This table holds calculated minimum direct gaps for 10 crystals of three elements. The method is G0W0@PBE, and the program is VASP. Structures were relaxed beforehand with PBE. The column of mean atomic mass follows directly from each formula.

```
crystal             minimum direct gap (eV)  mean atomic mass (u)
BNO2 (Pmm2)                            3.18                  14.2
Al3InN4 (Pm)                           3.21                  31.5
Li3SbS4 (P-43m)                        4.94                  33.9
NaLiSe2 (P6_3/mmc)                     1.58                  47.0
CaSnO2 (R3m)                           3.19                  47.7
LaYO3 (P-3m1)                          5.79                  55.2
GaAlAs2 (P-4m2)                        1.65                  61.6
Ga2HgS4 (P-42m)                        1.97                  66.9
Sr2SeO (R-3m)                          3.55                  67.6
KBiS2 (R-3m)                           2.48                  78.0
```

Here mean atomic mass says little about minimum direct gap. The minimum direct gap is largest for LaYO3, at 5.79 eV, and smallest for NaLiSe2, at 1.58 eV.